## Calculated minimum direct gap and electron affinity of films that contain oxygen

For 12 films that contain oxygen, the minimum direct gap and electron affinity were calculated with WC using SIESTA, and the results are given below. These calculations were performed on structures that had already been relaxed at the r2SCAN level.

```
crystal         crystal structure    film  minimum direct gap (eV)  electron affinity (eV)
Li2TiO3(010)                 C2/c   4.3 Å                    2.130                   3.749
MgTi2O5(001)                 Cmcm   5.0 Å                    3.009                   3.123
ZrGeO4(001)                I4_1/a   7.9 Å                    3.779                   3.541
LaYO3(10-10)                  R32   3.5 Å                    3.897                   1.097
Ba2YNbO6(110)               Fm-3m   5.9 Å                    2.792                   2.047
Sr2GaSbO6(100)               I4/m  11.0 Å                    0.935                   4.912
GaInO3(11-20)                 R3c   5.3 Å                    1.411                   5.366
Mg4ZnO5(100)                 C2/m  12.9 Å                    0.279                   3.795
LiTaO3(11-20)                 R3c  10.4 Å                    3.454                   3.260
MgZnO2(010)                Pmc2_1  11.2 Å                    1.870                   3.164
SiO2(001)                    C2/c  13.7 Å                    1.962                   4.801
AlInO3(11-20)                 R3c   7.7 Å                    1.789                   4.763
```

Among the listed crystals, the minimum direct gap of LaYO3(10-10) is largest and that of Mg4ZnO5(100) is smallest, with 3.897 eV and 0.279 eV respectively. In general, a larger electron affinity goes with a smaller minimum direct gap in this table, although the relation does not hold for every pair.

An exception to this tendency is ZrGeO4(001): its electron affinity is larger than that of Ba2YNbO6(110) (3.541 eV against 2.047 eV), yet its minimum direct gap is larger (3.779 eV against 2.792 eV). Likewise, a larger electron affinity is obtained for Li2TiO3(010) than for MgZnO2(010) (3.749 eV against 3.164 eV), while the minimum direct gap of Li2TiO3(010), at 2.130 eV, is larger than the 1.870 eV computed for MgZnO2(010). The electron affinity of Li2TiO3(010) is 3.749 eV and that of Mg4ZnO5(100) is 3.795 eV, so the two are close in this respect. Their minimum direct gap, however, is 2.130 eV and 0.279 eV respectively.